Summary of computed Poisson's ratio and bulk modulus for crystals of space group P3m1 that contain phosphorus

We calculated the Poisson's ratio and bulk modulus of 18 crystals of space group P3m1 that contain phosphorus with LDA as implemented in CP2K, and the values are collected in the table. The values of mean atomic mass were taken from the formulas and were not part of the computed results.

| crystal | Poisson's ratio | mean atomic mass (u) | bulk modulus (GPa) |
|---|---|---|---|
| Al3P2N | 0.2833 | 26.2 | 105 |
| ScAlP2 | 0.4018 | 33.5 | 76 |
| Al4AsP3 | 0.2705 | 34.5 | 85 |
| GaBP2 | 0.2036 | 35.6 | 116 |
| Al2GaP3 | 0.2580 | 36.1 | 89 |
| Ca2PCl | 0.3974 | 36.6 | 43 |
| B3SbAsP | 0.1541 | 43.3 | 136 |
| AlGaInP3 | 0.2689 | 50.7 | 82 |
| Al2GaAs2P | 0.2557 | 50.8 | 79 |
| Al2InAsP2 | 0.2770 | 50.9 | 77 |
| CuAsPCl | 0.3372 | 51.2 | 52 |
| Al3SbAsP | 0.2604 | 51.4 | 70 |
| AlGa2As2P | 0.2493 | 57.9 | 79 |
| Ga2AsP | 0.2436 | 61.3 | 81 |
| AlIn2AsP2 | 0.2854 | 65.6 | 71 |
| GaIn2AsP2 | 0.2790 | 72.7 | 71 |
| In3AsPN | 0.3335 | 77.4 | 76 |
| In6As5P | 0.3010 | 91.2 | 61 |

The Poisson's ratio ranged from 0.1541 for B3SbAsP to 0.4018 for ScAlP2. The bulk modulus tended to be lower where the Poisson's ratio was higher, with some exceptions.

An exception was Al3P2N, whose Poisson's ratio of 0.2833 exceeded the 0.2557 of Al2GaAs2P, while its bulk modulus of 105 GPa was higher than the 79 GPa of Al2GaAs2P. A further exception was found for ScAlP2 and In6As5P. Although the Poisson's ratio of ScAlP2 was higher (0.4018 vs. 0.3010), its bulk modulus of 76 GPa was higher than the 61 GPa of In6As5P.